We ran LDA calculations in SIESTA for 9 crystals that contain niobium. The table shows the resulting density, density of states near the Fermi level and mean nearest-neighbour distance. The mean atomic mass is not a calculated result. It follows from the formula.

| crystal | structure | density (g/cm³) | DOS within 0.2 eV of the Fermi level (states/eV per atom) | mean atomic mass (u) | mean nearest-neighbour distance (Å) |
|---|---|---|---|---|---|
| Ca2NbFeO6 | P4/mmm | 4.8 | 0.28 | 32.49 | 2.0193 |
| SrNbO3 | cubic perovskite | 6.0 | 0.23 | 45.70 | 2.1618 |
| NbVC | P2/m | 7.2 | 0.41 | 51.95 | 2.0504 |
| NbN | wurtzite | 7.0 | 0.30 | 53.46 | 1.9698 |
| NbGa3 | I4/mmm | 8.3 | 0.16 | 75.52 | 2.6503 |
| Ta3NbSiC3 | Immm | 12.0 | 0.43 | 87.48 | 2.2202 |
| NbSbSe4 | P-6m2 | 6.4 | 0.76 | 88.43 | 2.7062 |
| TiNb4Ru5 | P4/mmm | 10.2 | 1.01 | 92.48 | 2.6809 |
| Ta3Nb5 | Pmmm | 12.2 | 1.39 | 125.92 | 2.8086 |

The density of states near the Fermi level is highest for Ta3Nb5 (1.39 states/eV per atom) and lowest for NbGa3 (0.16 states/eV per atom). Crystals with a higher density of states near the Fermi level tend to have a higher mean atomic mass as well. Compare Ca2NbFeO6 (density of states near the Fermi level 0.28 states/eV per atom, mean atomic mass 32.49 u) with NbGa3 (density of states near the Fermi level 0.16 states/eV per atom, mean atomic mass 75.52 u). Ca2NbFeO6 has the higher density of states near the Fermi level, yet the lower mean atomic mass.